**Calculated volume per atom and minimum direct gap of crystals with the rock-salt structure**

The table below lists the volume per atom and minimum direct gap of 11 crystals with the rock-salt structure, calculated with PBE+D3 in VASP.

| crystal | volume per atom (Å³) | minimum direct gap (eV) |
|---|---|---|
| NaI | 32.716 | 3.7 |
| BaS | 32.419 | 2.3 |
| SrS | 27.237 | 2.9 |
| NaBr | 26.295 | 4.2 |
| CaS | 22.757 | 3.1 |
| NaCl | 22.457 | 5.1 |
| AgCl | 21.047 | 3.0 |
| KF | 19.497 | 6.1 |
| NaF | 12.449 | 6.3 |
| AlN | 8.282 | 5.6 |
| LiF | 7.963 | 9.3 |

The largest volume per atom in the table belongs to NaI, at 32.716 Å³, while the smallest is that of LiF, at 7.963 Å³. As a general tendency, rather than a rule, the crystals with a larger minimum direct gap are those with a smaller volume per atom. Compared with AgCl, NaBr has the larger minimum direct gap (4.2 eV against 3.0 eV) and nevertheless the larger volume per atom (26.295 Å³ against 21.047 Å³), contrary to the tendency.